Below are the ionisation energy, electron affinity and minimum direct gap of 8 sheets that contain antimony, all calculated with PW91 in GPAW. All structures had been relaxed beforehand with PBE.

```
crystal    ionisation energy (eV)  electron affinity (eV)  minimum direct gap (eV)
Sb2Te3                       4.99                   4.255                      0.8
GeSb2Te4                     5.01                   4.205                      0.5
GeBiSbTe4                    5.13                   4.238                      1.0
Sb2S3                        5.56                   4.356                      1.4
Sb2Se3                       5.27                   4.513                      0.9
GeBiSbSe4                    5.62                   4.830                      1.0
GeBiSbS4                     5.97                   4.967                      1.2
BiSbTe2Se                    5.27                   4.575                      1.1
```

Looking at minimum direct gap, Sb2S3 comes out highest at 1.4 eV and GeSb2Te4 lowest at 0.5 eV. Crystals with a larger minimum direct gap mostly have a higher ionisation energy as well, though not in every case. GeBiSbTe4 doesn't follow this. Its minimum direct gap is larger than that of Sb2Se3 (1.0 eV against 0.9 eV), yet its ionisation energy, 5.13 eV, is lower than the 5.27 eV of Sb2Se3.